# Calculated density of states near the Fermi level and density of crystals that contain germanium

For 11 crystals that contain germanium, density of states near the Fermi level and density were calculated with PW91 using SIESTA. The results are given below.

| crystal | structure | DOS within 0.2 eV of the Fermi level (states/eV per atom) | density (g/cm³) |
|---|---|---|---|
| Si2GeSn | R3m | 0.0 | 4.1 |
| Ge2PbC | P-6m2 | 0.1 | 6.8 |
| CoNiSi2Ge2 | R-3m | 0.3 | 6.1 |
| Ni2SiGe | Pmn2_1 | 0.3 | 6.9 |
| HfCoSi2Ge2 | R3m | 0.3 | 7.3 |
| Ni2SiGe | P2_1/m | 0.3 | 6.9 |
| TaCoSi2Ge2 | R3m | 0.4 | 7.6 |
| PdMoGe | P4/nmm | 0.7 | 9.3 |
| Ti3Ir3Si2Ge | P-6 | 0.8 | 10.4 |
| Ti3Co3Si2Ge | P-6 | 0.8 | 6.2 |
| TaGe | zinc blende | 0.9 | 8.4 |

Density of states near the Fermi level and density tend to move together here. Crystals with a higher density of states near the Fermi level mostly show a higher density. Ti3Co3Si2Ge and HfCoSi2Ge2 do not follow this tendency. Ti3Co3Si2Ge has the higher density of states near the Fermi level (0.8 states/eV per atom against 0.3 states/eV per atom), but its density is lower (6.2 g/cm³ against 7.3 g/cm³). Of all entries, TaGe shows the highest density of states near the Fermi level (0.9 states/eV per atom) and Si2GeSn the lowest (0.0 states/eV per atom).

Calculations of this type leave open whether these crystals can all be made. Some of them have so far existed only on paper.